For 9 crystals that contain fluorine, the electronic permittivity and density were calculated with PBE in Quantum ESPRESSO 7.5. The values are collected in the following table.

```
crystal         structure  electronic relative permittivity  density (g/cm³)
LiF              wurtzite                               1.9            2.088
ScF3            ReO3 type                               2.2            2.530
NaAsF6                R-3                               1.8            2.766
RbF           zinc blende                               1.8            2.799
Cs2GeF6             Fm-3m                               2.0            3.860
BaF2             fluorite                               2.3            4.796
LuF3            ReO3 type                               2.0            5.118
CdF2               rutile                               2.6            5.170
CsHgF3   cubic perovskite                               3.3            6.360
```

Crystals with a higher density tend to have a higher electronic permittivity as well. One counterexample is RbF, whose density of 2.799 g/cm³ is higher than that of ScF3 (2.530 g/cm³). Its electronic permittivity of 1.8 is nevertheless lower than the 2.2 found for ScF3. Although the density of LuF3 (5.118 g/cm³) is close to that of CdF2 (5.170 g/cm³), their electronic permittivity differs clearly: 2.0 against 2.6. Densities calculated with PBE usually come out slightly low, because the volumes are slightly larger than measured.